### Calculated electron affinity, ionisation energy and minimum direct gap for films with (11-20) faces

For 11 films with (11-20) faces, the table reports the electron affinity, ionisation energy and minimum direct gap. These are calculated values: VASP 6.6.1 was used with HSE06 throughout. Before these calculations, all structures were relaxed with a different method, PBEsol.

```
crystal               crystal structure                     film  electron affinity (eV)  ionisation energy (eV)  minimum direct gap (eV)
HgSe(11-20)                    wurtzite                    6.5 Å                     4.2                    6.03                     1.83
Al3AsP2(11-20)                     P3m1                    3.9 Å                     3.5                    6.38                     3.03
In20Sb2As3P15(11-20)                  –  10 Å, Sb at the surface                     3.9                    5.43                     1.72
MgCdSeS(11-20)                      R3m                    4.2 Å                     3.3                    6.86                     3.60
In3As2P(11-20)                     P3m1                    4.3 Å                     3.3                    5.56                     2.35
Mg4TeSeS2(11-20)                   P3m1                    8.4 Å                     3.0                    6.34                     3.36
Pb2TeSe(11-20)                     R-3m                    4.4 Å                     3.2                    5.07                     1.95
CdTe(11-20)                    wurtzite                    6.9 Å                     3.3                    5.94                     2.66
Al2BiAs(11-20)                     P3m1                    4.2 Å                     3.4                    5.55                     2.22
Hg2SeS(11-20)                      P3m1                    4.3 Å                     3.8                    6.06                     2.31
CdHgS2(11-20)                      P3m1                    6.2 Å                     3.9                    6.51                     2.66
```

The largest minimum direct gap in the table belongs to MgCdSeS(11-20), at 3.60 eV. The smallest belongs to In20Sb2As3P15(11-20), at 1.72 eV. As a general tendency, the minimum direct gap is larger where the ionisation energy is higher. Compare HgSe(11-20) with In3As2P(11-20). Although HgSe(11-20) has the higher ionisation energy (6.03 eV, against 5.56 eV for In3As2P(11-20)), its minimum direct gap of 1.83 eV is smaller than the 2.35 eV of In3As2P(11-20). Another case is Hg2SeS(11-20), whose ionisation energy of 6.06 eV is higher than the 5.94 eV of CdTe(11-20), while its minimum direct gap, 2.31 eV, is smaller than the 2.66 eV of CdTe(11-20). The mean minimum direct gap is 2.98 eV for the 4 crystals that contain sulfur and 2.25 eV for all the others.